Calculated effective electron mass and minimum direct gap of crystals that contain germanium

We calculated the effective electron mass and minimum direct gap of 10 crystals that contain germanium with WC in Quantum ESPRESSO. The table collects the results. The structures had been relaxed with PBEsol before these calculations. Mean atomic masses are taken from the formulas, not from the calculations.

| crystal | structure | mean atomic mass (u) | electron mass (mₑ) | minimum direct gap (eV) |
|---|---|---|---|---|
| SiGe | P-3m1 | 50 | 0.2 | 0.6 |
| Ge2PbC3 | P3m1 | 65 | 0.1 | 0.7 |
| ZrGeO4 | P-4m2 | 38 | 0.3 | 1.1 |
| ZrGeO4 | Cmmm | 38 | 0.4 | 1.3 |
| LiGeBSe4 | I-4 | 58 | 0.7 | 2.1 |
| HfGeO4 | P-42_1m | 53 | 0.4 | 2.5 |
| Mg2GeSnO6 | R3 | 34 | 0.3 | 3.3 |
| GeO2 | P3_221 | 35 | 0.4 | 3.4 |
| Y2SiGeO7 | Cm | 36 | 0.5 | 4.5 |
| LiGeBO4 | I-4 | 22 | 0.6 | 5.0 |

The minimum direct gap ranges from 0.6 eV for SiGe to 5.0 eV for LiGeBO4. Crystals with a higher mean atomic mass tend to have a smaller minimum direct gap. HfGeO4 runs against this tendency: its mean atomic mass is higher than that of ZrGeO4 (P-4m2) (53 u vs. 38 u), but its minimum direct gap is larger (2.5 eV vs. 1.1 eV). Crystals that contain oxygen (7 in the table) average 3.0 eV in minimum direct gap, the others 1.1 eV.